Each of the 7 point defects in crystals that contain tantalum below was calculated with r2SCAN+D3(BJ) in the unnamed code, and the table gives the resulting density of states near the Fermi level, change in volume per atom and distance to the site's neighbours.

| crystal | crystal structure | defect | DOS within 0.4 eV of the Fermi level (states/eV per atom) | change in volume (%) | mean distance to neighbours (Å) |
|---|---|---|---|---|---|
| Ta3B4 | Immm | F-doped, cell of 35 atoms | 0.248 | 1.38 | 2.1524 |
| HfTa2C3 | I4/mmm | O-doped, cell of 30 atoms | 0.253 | 0.28 | 2.3392 |
| TaW2MoS8 | Pmm2 | 12.5% Nb | 0.254 | 0.42 | 2.4545 |
| TaSe2 | P-6m2 | Cl-doped, cell of 36 atoms | 0.619 | -0.45 | 2.5569 |
| Ta4SiC3 | P6_3/mmc | 16.7% As | 0.325 | 0.21 | 2.6325 |
| TaWSe2S2 | P3m1 | 25% As | 0.393 | -1.30 | 2.7727 |
| Ta2Si | I4/mcm | Ti-doped, cell of 24 atoms | 0.541 | -0.31 | 2.9925 |

The density of states near the Fermi level and the change in volume per atom tend to run against each other. A higher density of states near the Fermi level usually comes with a smaller change in volume per atom. One case against the tendency: TaW2MoS8 with 12.5% Nb has a density of states near the Fermi level of 0.254 states/eV per atom and O-doped HfTa2C3 one of 0.253 states/eV per atom, but the change in volume per atom of TaW2MoS8 with 12.5% Nb (0.42 %) is larger than that of O-doped HfTa2C3 (0.28 %). The density of states near the Fermi level is highest for Cl-doped TaSe2 (0.619 states/eV per atom) and lowest for F-doped Ta3B4 (0.248 states/eV per atom).